Bulk modulus, density and volume per atom in a set of crystals that contain silver

The table below lists bulk modulus, density and volume per atom for 16 crystals that contain silver, calculated with PBEsol in VASP 6.6.1.

```
crystal        structure  bulk modulus (GPa)  density (g/cm³)  volume per atom (Å³)
MnAg3         Cu3Au type              112.05            9.632                  16.3
KCuAgI3             Pmm2               25.64            5.052                  32.4
LiAgH2              R-3m               40.17            4.792                  10.1
MgAg                R-3m               69.69            6.066                  18.1
In2CuAg            P-6m2               79.58            8.926                  18.7
Zr2NiAg           P4/mmm              123.96            8.339                  17.4
AgAsS               Pnma               57.94            5.239                  22.7
Al2GaAg3S6          P31m               84.33            4.909                  18.0
MgAgAs      half-Heusler               75.28            5.779                  19.8
KAg3          Cu3Au type               44.51            7.176                  21.0
Mg4Ag3Au           Im-3m               78.35            7.317                  17.5
LiAgF2              R-3m               66.90            5.412                  11.7
BeAg2GeS4          I-42m               74.22            4.605                  19.2
AgAu3O2             R-3m               76.70           11.749                  17.2
Cs2AgSbCl6         Fm-3m               30.95            3.987                  29.5
CuAgPdGe           F-43m              140.76           10.012                  14.5
```

On the whole, the density rises with the bulk modulus: where the bulk modulus is higher, the density is mostly higher too. The tendency does not hold for Al2GaAg3S6 and KAg3. Although Al2GaAg3S6 has the higher bulk modulus, 84.33 GPa compared with 44.51 GPa, its density of 4.909 g/cm³ is lower than the 7.176 g/cm³ of KAg3. Of all entries, CuAgPdGe shows the highest bulk modulus (140.76 GPa) and KCuAgI3 the lowest (25.64 GPa). With bulk moduli of 75.28 GPa and 76.70 GPa, MgAgAs and AgAu3O2 are close in bulk modulus, yet the density is 5.779 g/cm³ for MgAgAs and 11.749 g/cm³ for AgAu3O2.